With VASP 6.6.1, the formation energy, volume per atom and density of states near the Fermi level were computed at the PBE level for 12 crystals that contain strontium, which are collected in the following table.

| crystal | formation energy (eV/atom) | volume per atom (Å³) | DOS within 0.2 eV of the Fermi level (states/eV per atom) |
|---|---|---|---|
| Sr2NdIn (Heusler) | -0.036 | 37.917 | 2.3 |
| Sr2CuS3 (P-6) | -1.095 | 31.349 | 0.6 |
| Sr2MnPtO6 (P4/mmm) | -1.780 | 12.317 | 0.6 |
| Sr2AlIn2Pb (P3m1) | -0.346 | 30.881 | 0.5 |
| BaSrAs (Imm2) | -0.823 | 36.487 | 0.5 |
| Sr2RhO4 (I4/mmm) | -1.984 | 14.038 | 0.4 |
| Sr2RuSnO6 (I4/m) | -1.963 | 13.200 | 0.4 |
| SrCaRu2O6 (P4/mmm) | -1.739 | 12.298 | 0.4 |
| Sr2TiNbO6 (P4/mmm) | -3.031 | 12.856 | 0.2 |
| KSrNb2O6 (P4/mmm) | -2.757 | 13.209 | 0.2 |
| Sr2ScVO6 (P4/mmm) | -2.886 | 12.753 | 0.1 |
| Sr2ZnBi2 (Ibam) | -0.701 | 34.413 | 0.1 |

At the upper end of the range of formation energy lies Sr2NdIn with -0.036 eV/atom. At the lower end lies Sr2TiNbO6 with -3.031 eV/atom. In general, a higher formation energy goes with a larger volume per atom in this table, although the relation does not hold for every pair. One deviation is found for SrCaRu2O6 and KSrNb2O6. The formation energy is -1.739 eV/atom for SrCaRu2O6 and -2.757 eV/atom for KSrNb2O6, while the volume per atom is 12.298 Å³ and 13.209 Å³, so the volume per atom of SrCaRu2O6 is smaller despite its higher formation energy. Another exception is given by Sr2MnPtO6 and Sr2RhO4. Although the formation energy of Sr2MnPtO6 is higher than that of Sr2RhO4 (-1.780 eV/atom against -1.984 eV/atom), the volume per atom of Sr2MnPtO6 is smaller (12.317 Å³ against 14.038 Å³). Averaged over the 7 crystals that contain oxygen, the formation energy is -2.306 eV/atom. For the other crystals the average is -0.600 eV/atom.